### Table of effective hole mass and minimum optical phonon frequency for crystals of three elements

rev-vdW-DF2 calculations in VASP give the effective hole mass and minimum optical phonon frequency shown below for 10 crystals of three elements.

| crystal | structure | hole mass (mₑ) | min. optical phonon at Γ (cm⁻¹) |
|---|---|---|---|
| Y2Ge2O5 | P-3m1 | 1.634 | −189.9 |
| Lu2Ge2O5 | P-3m1 | 1.820 | −179.8 |
| MgGeO2 | P4/nmm | 1.153 | −169.7 |
| Mg3GeO4 | Cm | 1.838 | −149.0 |
| MgPbO2 | P4/nmm | 1.086 | −92.8 |
| PbZrO3 | P4mm | 0.592 | −54.1 |
| ZnCdSe2 | P-3m1 | 0.800 | 18.9 |
| Ge2SeS | Pmn2_1 | 0.301 | 35.2 |
| HfSeS | P3m1 | 0.286 | 106.6 |
| HfPtSi | half-Heusler | 0.426 | 180.7 |

- Values of minimum optical phonon frequency run from −189.9 cm⁻¹ (Y2Ge2O5) up to 180.7 cm⁻¹ (HfPtSi).
- Crystals whose minimum optical phonon frequency is higher tend to have a smaller effective hole mass.
- An exception: Mg3GeO4 has the higher minimum optical phonon frequency (−149.0 cm⁻¹ against −189.9 cm⁻¹ for Y2Ge2O5) but a larger effective hole mass (1.838 mₑ against 1.634 mₑ).
- The 6 crystals that contain oxygen have a mean minimum optical phonon frequency of −139.2 cm⁻¹, the others one of 85.3 cm⁻¹.

A negative entry in this table stands for an imaginary phonon frequency and shows that the structure is unstable as given.